Poisson's ratio, formation energy, shear modulus and volume per atom of crystals that contain vanadium

VASP calculations with PBEsol gave the Poisson's ratio, formation energy, shear modulus and volume per atom of the 11 crystals that contain vanadium set out in the table.

| crystal | Poisson's ratio | formation energy (eV/atom) | shear modulus (GPa) | volume per atom (Å³) |
|---|---|---|---|---|
| V3Si (Pm-3n) | 0.4058 | -0.516 | 42.0 | 12.58 |
| LaYV2O8 (I-4m2) | 0.3509 | -3.110 | 41.5 | 14.03 |
| VN (NiAs type) | 0.2209 | -1.290 | 241.0 | 8.43 |
| Sr3VO4 (Pm-3m) | 0.2434 | -2.320 | 66.5 | 15.15 |
| VSi2 (P6_422) | 0.1725 | -0.594 | 157.5 | 12.45 |
| VO2 (P4_2/mnm) | 0.2935 | -2.470 | 119.1 | 9.64 |
| TaNbV2O10 (P4) | 0.1862 | -2.619 | 50.2 | 13.19 |
| VZnO3 (Cmcm) | 0.4000 | -2.033 | 28.0 | 13.89 |
| ZrV3 (Fm-3m) | 0.4217 | 0.192 | 25.7 | 14.99 |
| Nb3VFe4Sb4 (P-43m) | 0.3123 | -0.371 | 78.0 | 16.70 |
| NbVAg2O6 (Fm-3m) | 0.3438 | -1.713 | 74.2 | 11.35 |

Poisson's ratio runs from 0.1725 for VSi2 up to 0.4217 for ZrV3. Taken across the table, the crystals with the higher Poisson's ratio mostly show the lower shear modulus. It does not hold for VO2 against TaNbV2O10: Poisson's ratio 0.2935 against 0.1862, but shear modulus 119.1 GPa against 50.2 GPa, so the shear modulus of VO2 is higher. A further case: Nb3VFe4Sb4 has a higher Poisson's ratio than Sr3VO4 (0.3123 as opposed to 0.2434), and yet the shear modulus of Nb3VFe4Sb4, 78.0 GPa, is higher than that of Sr3VO4, 66.5 GPa.